# Shear modulus, maximum zone-centre phonon frequency without LO shift and minimum optical phonon frequency of crystals that contain tantalum

I calculated the shear modulus, maximum zone-centre phonon frequency without LO shift and minimum optical phonon frequency of 12 crystals that contain tantalum with PET-OMAD-S in UPET 0.3.1, and the table below lists the results.

| crystal | structure | shear modulus (GPa) | max. phonon at Γ, no LO shift (cm⁻¹) | min. optical phonon at Γ (cm⁻¹) |
|---|---|---|---|---|
| Ta5Nb | Cmmm | 23.3 | 183.6 | 62.6 |
| TiTa4Mo5 | P4/mmm | 42.0 | 263.6 | 33.1 |
| Ti3Ta2Al11 | P4mm | 74.2 | 346.9 | 74.2 |
| Ta2SiGe | Pmm2 | 49.5 | 382.3 | 125.3 |
| Hf4Ta5MoSi6 | P3 | 79.7 | 409.3 | 60.1 |
| TaVS5 | P-1 | 40.7 | 441.9 | 64.8 |
| TaNbW2S8 | Pm | 68.8 | 458.8 | 82.9 |
| Ta5Pt3Si8 | Pm | 57.2 | 462.3 | 52.2 |
| ZrHf2TaN4 | R-3m | 135.2 | 574.2 | 90.7 |
| HfTaNbC3 | I4mm | 160.0 | 649.1 | 126.3 |
| Ta2VN3 | P-6 | 170.0 | 702.0 | 160.8 |
| Ta2MoO8 | Cmmm | 73.1 | 936.0 | −354.1 |

The maximum zone-centre phonon frequency without LO shift ranges from 183.6 cm⁻¹ for Ta5Nb to 936.0 cm⁻¹ for Ta2MoO8. There is a tendency for the shear modulus to be higher in crystals whose maximum zone-centre phonon frequency without LO shift is higher, but it does not hold for every pair. An exception I find is TaVS5, whose maximum zone-centre phonon frequency without LO shift (441.9 cm⁻¹) is higher than that of Ti3Ta2Al11 (346.9 cm⁻¹) while its shear modulus (40.7 GPa) is lower than that of Ti3Ta2Al11 (74.2 GPa). A further exception appears when I compare Ta5Pt3Si8 with Hf4Ta5MoSi6. Ta5Pt3Si8 has the higher maximum zone-centre phonon frequency without LO shift of the two, 462.3 cm⁻¹ against 409.3 cm⁻¹, yet the shear modulus of Ta5Pt3Si8 is lower, with 57.2 GPa against 79.7 GPa for Hf4Ta5MoSi6. A negative value in this table of phonon frequencies stands for an imaginary frequency. I take that to mean the structure is not stable in this form.